### Table of band gap and ionisation energy for films with (110) faces that contain arsenic

Listed below are 6 films with (110) faces that contain arsenic with their band gap and ionisation energy, all calculated with r2SCAN using GPAW 26.7.0. Before these calculations, the structures were relaxed with PBEsol.

<table>
<tr><th>crystal</th><th>crystal structure</th><th>film</th><th>band gap (eV)</th><th>ionisation energy (eV)</th></tr>
<tr><td>GaAs(110)</td><td>zinc blende</td><td>4.0 Å</td><td>1.9</td><td>5.49</td></tr>
<tr><td>CdGeAs2(110)</td><td>I-42d</td><td>12.6 Å</td><td>0.8</td><td>5.21</td></tr>
<tr><td>In2SbAs(110)</td><td>–</td><td>9 Å, Sb at the surface</td><td>0.9</td><td>4.64</td></tr>
<tr><td>AlAs(110)</td><td>zinc blende</td><td>16.1 Å</td><td>1.3</td><td>5.64</td></tr>
<tr><td>Al7Sb2As5(110)</td><td>–</td><td>14 Å, Sb at the surface</td><td>0.5</td><td>4.94</td></tr>
<tr><td>InAs(110)</td><td>–</td><td>9 Å, As at the surface</td><td>1.2</td><td>5.13</td></tr>
</table>

In general, the ionisation energy is higher where the band gap is larger. The tendency does not hold for GaAs(110) and AlAs(110). Although GaAs(110) has a larger band gap, 1.9 eV against 1.3 eV, its ionisation energy of 5.49 eV is lower than the 5.64 eV of AlAs(110). The highest ionisation energy in the table belongs to AlAs(110), at 5.64 eV, and the lowest to In2SbAs(110), at 4.64 eV.